Table of maximum zone-centre phonon frequency without LO shift, entropy at 298 K and linear thermal expansion coefficient at 300 K for crystals of two elements

For 17 crystals of two elements, the table gives the maximum zone-centre phonon frequency without LO shift, entropy at 298 K and linear thermal expansion coefficient at 300 K as calculated with PBEsol in Quantum ESPRESSO.

```
crystal     structure  max. phonon at Γ, no LO shift (cm⁻¹)  entropy at 298 K (J/(K·mol of atoms))  linear thermal expansion at 300 K (×10⁻⁶/K)
LaMg2     cubic Laves                                   303                                   39.0                                           17
HfO2           P2_1/c                                   774                                   18.5                                            5
AlPt            P2_13                                   347                                   30.9                                            9
PtSn        NiAs type                                   192                                   41.7                                            9
SiGe             Imm2                                   458                                   26.5                                            4
AgBr        rock salt                                    88                                   51.6                                           27
NbW         CsCl type                                   237                                   31.5                                            5
NbAs           I4_1md                                   269                                   26.8                                            6
LiPt3      Cu3Au type                                   386                                   32.9                                            9
Al2Ru            Fddd                                   470                                   21.8                                            8
Be5Pt           F-43m                                   887                                   13.8                                           10
CaCl2        fluorite                                   194                                   35.4                                           26
ZrAl3      Cu3Au type                                   329                                   25.0                                           11
In2Pt    antifluorite                                   139                                   42.8                                           11
ZrPt3      Cu3Au type                                   178                                   37.1                                            8
Al2Cu    antifluorite                                   288                                   25.3                                           12
CaTl        CsCl type                                   135                                   47.9                                           20
```

Of all entries, Be5Pt shows the highest maximum zone-centre phonon frequency without LO shift (887 cm⁻¹), while AgBr shows the lowest maximum zone-centre phonon frequency without LO shift (88 cm⁻¹). Where the entropy at 298 K is higher, the maximum zone-centre phonon frequency without LO shift tends to be lower. The tendency fails for LiPt3 against Al2Cu: the entropy at 298 K of LiPt3 is higher (32.9 J/(K·mol of atoms) versus 25.3 J/(K·mol of atoms)), and still its maximum zone-centre phonon frequency without LO shift is higher (386 cm⁻¹ versus 288 cm⁻¹).